Calculated defect formation energy and gap between filled and empty levels of tin interstitials

Below are defect formation energy and gap between filled and empty levels of 6 tin interstitials, calculated with r2SCAN using VASP.

<table>
<tr><th>crystal</th><th>crystal structure</th><th>defect</th><th>defect formation energy (eV)</th><th>gap between filled and empty levels (eV)</th></tr>
<tr><td>HfSn3SeS7</td><td>R3m</td><td>Sn interstitial, cell of 25 atoms</td><td>0.12</td><td>0.00</td></tr>
<tr><td>YNbNi2Sn2</td><td>R3m</td><td>Sn interstitial, cell of 25 atoms</td><td>2.83</td><td>0.00</td></tr>
<tr><td>K5SnAs3</td><td>P2_1/c</td><td>Sn interstitial, cell of 37 atoms</td><td>1.33</td><td>0.44</td></tr>
<tr><td>Ge5SnN8</td><td>Pm</td><td>Sn interstitial, cell of 29 atoms</td><td>3.51</td><td>1.17</td></tr>
<tr><td>Si3GeSn2N8</td><td>Pm</td><td>Sn interstitial, cell of 29 atoms</td><td>3.71</td><td>1.18</td></tr>
<tr><td>Ba2ZrSnO6</td><td>P4/mmm</td><td>Sn interstitial, cell of 31 atoms</td><td>9.62</td><td>2.60</td></tr>
</table>

On the whole, gap between filled and empty levels follows defect formation energy: where the defect formation energy is higher, the gap between filled and empty levels tends to be larger. Compare the Sn interstitial in YNbNi2Sn2 with the Sn interstitial in K5SnAs3. The Sn interstitial in YNbNi2Sn2 has the higher defect formation energy, 2.83 eV against 1.33 eV, and still its gap between filled and empty levels of 0.00 eV is smaller than the 0.44 eV of the Sn interstitial in K5SnAs3. The energies assume neutral defects and atoms exchanged with the pure elements.